Calculations with PBEsol, carried out in the unnamed plane-wave code, yielded the distance to the site's neighbours and change in volume per atom of the 10 point defects in crystals that contain cadmium shown in the table.

| crystal | crystal structure | defect | mean distance to neighbours (Å) | change in volume (%) |
|---|---|---|---|---|
| Cd2TeS | P3m1 | 25% Sb, +3% biaxial strain in the (0001) plane | 2.772 | 1.5 |
| CdAg2GeTe2Se2 | C2 | Mg-doped, cell of 32 atoms | 2.690 | 1.2 |
| Cd5Se2S3 | R3m | 12.5% Sb | 2.726 | 0.9 |
| CdAs2 | I4_122 | Se-doped, cell of 24 atoms | 2.664 | 0.8 |
| KCd4P3 | R-3m | 25% Ag, −3% biaxial strain in the (0001) plane | 2.442 | 0.6 |
| ZnCdO2 | Pmn2_1 | 25% In | 2.119 | -0.1 |
| CdCu2SnTe2S2 | Fmm2 | 20% Ga | 2.500 | -0.4 |
| CdSiP2 | I-42d | Pd-doped, cell of 40 atoms | 2.354 | -1.5 |
| CdO | P4_2/mnm | Ga-doped, cell of 32 atoms | 1.883 | -1.9 |
| Cd6Se5S | R3 | Cu-doped, cell of 24 atoms | 2.377 | -3.0 |

Crystals with a larger change in volume per atom tend to have a larger distance to the site's neighbours as well. The tendency is not followed by ZnCdO2 with 25% In and Cu-doped Cd6Se5S. Although the change in volume per atom of ZnCdO2 with 25% In is larger (-0.1 % against -3.0 %), its distance to the site's neighbours is smaller than that of Cu-doped Cd6Se5S (2.119 Å against 2.377 Å). Averaged over the 3 crystals that contain tellurium, the distance to the site's neighbours is 2.654 Å, compared with 2.366 Å for the rest of the table.